# Maximum atomic spin moment, change in volume per atom and substitution energy in a set of silver-doped crystals that contain oxygen

This table reports calculated maximum atomic spin moment, change in volume per atom and substitution energy for 8 silver-doped crystals that contain oxygen. The calculations were made with PBEsol in VASP.

| crystal | crystal structure | defect | max. spin moment of an atom (μB) | change in volume (%) | substitution energy (eV) |
|---|---|---|---|---|---|
| SiGeO4 | C222_1 | Ag-doped, cell of 24 atoms | 0.18 | 4.521 | 10.9 |
| SnSiO4 | Cmmm | Ag-doped, cell of 24 atoms | 0.28 | 4.917 | 8.9 |
| MgScGaO4 | R3m | Ag-doped, cell of 28 atoms | 0.39 | 2.154 | 6.5 |
| MgZnO2 | P3m1 | Ag-doped, cell of 36 atoms | 0.32 | 1.583 | 6.5 |
| Mg3Al2O6 | R3m | Ag-doped, cell of 44 atoms | 0.33 | 1.380 | 6.5 |
| Na3BiO4 | P2/c | Ag-doped, cell of 32 atoms | 0.03 | 0.814 | 2.8 |
| Mg3CdO4 | Amm2 | Ag-doped, cell of 32 atoms | 0.35 | -0.435 | 2.7 |
| MnO | R-3m | Ag-doped, −3.6% biaxial strain in the (0001) plane, cell of 28 atoms | 4.28 | 1.109 | 1.5 |

As a tendency, the change in volume per atom and the substitution energy rise together: the crystals whose change in volume per atom is larger are mostly those whose substitution energy is higher. Compared with Ag-doped SiGeO4, Ag-doped SnSiO4 has a larger change in volume per atom, 4.917 % against 4.521 %. Its substitution energy, however, is lower: 8.9 eV for Ag-doped SnSiO4 and 10.9 eV for Ag-doped SiGeO4. Among these crystals, the substitution energy reaches its maximum of 10.9 eV for Ag-doped SiGeO4 and its minimum of 1.5 eV for Ag-doped MnO. Each defect is neutral, and its energy is stated for atoms exchanged with the pure elements.